### The lattice parameter a and minimum direct gap of crystals of space group P-4m2 that contain sulfur from calculation

The 7 crystals of space group P-4m2 that contain sulfur in the table were treated with SCAN in VASP 6.6.1, and their lattice parameter a and minimum direct gap are given as calculated.

```
crystal	a (Å)	minimum direct gap (eV)
Be2SeS	3.5426	3.20
ZnBeS2	3.5992	3.63
MgZnS2	3.8858	3.23
Zn2SeS	3.8912	2.14
Zn2TeS	4.0734	1.35
Cd2SeS	4.2319	1.16
Cd2TeS	4.4065	0.84
```

Ordered by lattice parameter a, the crystals fall roughly into the reverse order of minimum direct gap. The trend does not hold for ZnBeS2 relative to Be2SeS. The lattice parameter a is larger for ZnBeS2 (3.5992 Å) than for Be2SeS (3.5426 Å), while the minimum direct gap is larger for ZnBeS2 (3.63 eV) than for Be2SeS (3.20 eV). No crystal in the table exceeds Cd2TeS in lattice parameter a, at 4.4065 Å, and none falls below Be2SeS, at 3.5426 Å.